In the following table, 11 crystals of three elements are compared by their net spin moments per atom, as calculated with LDA in GPAW. For the relaxation of the structures, which was done first, PBE was used. The chemical formula fixes the mean atomic mass, so this quantity requires no calculation.

```
crystal,mean atomic mass (u),net moment per atom (μB)
MnCd3O4 (Pm-3m),57.0,0.611
Na4IrO4 (I4/m),38.7,0.331
SrRuO3 (cubic perovskite),47.3,0.228
VAl3O6 (R3),22.8,0.200
CeCu2Ge2 (I4/mmm),82.5,0.116
Co2SiGe (P2_1/m),54.6,0.019
Nb2AlCo (F-43m),67.9,0.000
Zr2VZn3 (R-3m),71.6,0.000
CaMnO3 (I4/mcm),28.6,0.000
CdIrO3 (Cmcm),70.5,0.000
MnCdO3 (I4/mcm),43.1,0.000
```

The mean atomic mass and the net spin moment per atom of these crystals show no evident connection.